For this exercise I calculated the formation energy, density and volume per atom of 13 crystals that contain oxygen with SevenNet-0, running SevenNet, and collected the results in the table below. The mean atomic mass column is taken from the formula, not from the calculations.

```
crystal             formation energy (eV/atom)  density (g/cm³)  volume per atom (Å³)  mean atomic mass (u)
BaHfO2F2 (R3m)                         -3.4243             7.19                  14.9                 64.30
Zr2HfO6 (Immm)                         -3.3766             7.52                  11.2                 50.77
ZrTi3O8 (Pm)                           -3.1089             2.75                  18.2                 30.23
Hf3SnO8 (Fmm2)                         -3.0461             9.42                  11.5                 65.18
Zr2NbSiO8 (I-4)                        -2.9386             5.42                  11.0                 35.95
Zr2SiSnO8 (Pmmm)                       -2.5894             5.35                  11.8                 38.10
Mg2P2O7 (C2/m)                         -2.5810             3.06                  11.0                 20.23
K2La2Si3CO12 (Pm)                      -2.4877             3.33                  16.1                 32.21
LaSbO4 (Cmc2_1)                        -2.3944             6.39                  14.1                 54.11
NaLaHfPbO6 (F-43m)                     -2.3239             7.35                  14.5                 64.36
SrLiLaSn3O9 (P3m1)                     -2.1010             5.91                  13.7                 48.91
KMg3ZnAsO3 (Amm2)                      -1.5331             2.98                  18.6                 33.37
CsLiSO (P3m1)                          -0.9068             2.92                  26.7                 46.98
```

No crystal in the table has a density above that of Hf3SnO8 (9.42 g/cm³) or below that of ZrTi3O8 (2.75 g/cm³). On the whole, density rises with mean atomic mass in this table, though not in every case. Not every pair fits. The density of CsLiSO is lower than that of K2La2Si3CO12 (2.92 g/cm³ against 3.33 g/cm³), although the mean atomic mass of CsLiSO is higher (46.98 u against 32.21 u). Although the atoms of CsLiSO are heavier, it is the less dense of the two. Its volume per atom is 26.7 Å³, compared with 16.1 Å³ for K2La2Si3CO12, and that extra room is the whole reason. A mean density of 7.87 g/cm³ holds for the 4 crystals that contain hafnium, and one of 4.23 g/cm³ for all others.